Crystals that contain zinc: calculated shear modulus and minimum direct gap

For this numerical experiment the shear modulus and minimum direct gap of 9 crystals that contain zinc were calculated with PBEsol, using Quantum ESPRESSO, and the results are collected in the following table.

| crystal | structure | shear modulus (GPa) | minimum direct gap (eV) |
|---|---|---|---|
| ZnAl4CdO8 | F-43m | 80.2 | 3.19 |
| Li2ZnGeO4 | C2/m | 60.4 | 2.87 |
| MgZnSn2O6 | R3 | 63.7 | 2.08 |
| Mg2ZnCdO4 | R-3m | 74.6 | 1.78 |
| ZnSe | P4_2/mnm | 17.1 | 1.36 |
| Y4MgZnS8 | F-43m | 26.1 | 1.04 |
| Zn3Te2Se | I-4m2 | 25.2 | 1.03 |
| MgZnAl4Te8 | F-43m | 21.5 | 0.79 |
| ZnCdSe2 | R3m | 20.2 | 0.60 |

- The shear modulus of ZnAl4CdO8, 80.2 GPa, is the highest in the set, whereas that of ZnSe, 17.1 GPa, is the lowest.
- As a rule, though not without exceptions, the crystals with a higher shear modulus are also those with a larger minimum direct gap.
- Not all crystals follow the trend, as Mg2ZnCdO4 and Li2ZnGeO4 show. The shear modulus is higher for Mg2ZnCdO4 (74.6 GPa versus 60.4 GPa), but the minimum direct gap of Mg2ZnCdO4, 1.78 eV, is smaller than that of Li2ZnGeO4, 2.87 eV.
- The 4 crystals that contain oxygen have a mean shear modulus of 69.7 GPa, while the remaining crystals average 22.0 GPa.